Density of states near the Fermi level and maximum atomic spin moment of crystals that contain oxygen: calculated values

Scope: 7 crystals that contain oxygen. Quantities: density of states near the Fermi level and maximum atomic spin moment. Method: PBE, run in CP2K 2026.2. Structures: relaxed in advance with PBEsol, not with the method used for these values. Unlike the other columns, the mean atomic mass is fixed by the formula alone.

```
crystal    structure  DOS within 0.2 eV of the Fermi level (states/eV per atom)  mean atomic mass (u)  max. spin moment of an atom (μB)
SrRu2SnO6      Fm-3m                                                        1.1                  50.4                               0.0
LaTiO3          P3m1                                                        0.9                  47.0                               0.0
CdCu2SnO4      P-3m1                                                        0.6                  52.8                               0.0
CrRhS2O2        Cmmm                                                        0.5                  41.8                               2.6
La2ScRuO6      Fm-3m                                                        0.3                  52.0                               0.8
SrMnCO2       P4/mmm                                                        0.3                  37.3                               2.5
MnGa2SnO6      P-6m2                                                        0.2                  40.9                               3.8
```

Crystals with a higher density of states near the Fermi level mostly have a smaller maximum atomic spin moment. One exception is CrRhS2O2 against La2ScRuO6: CrRhS2O2 has the higher density of states near the Fermi level (0.5 states/eV per atom against 0.3 states/eV per atom), yet its maximum atomic spin moment is larger (2.6 μB against 0.8 μB).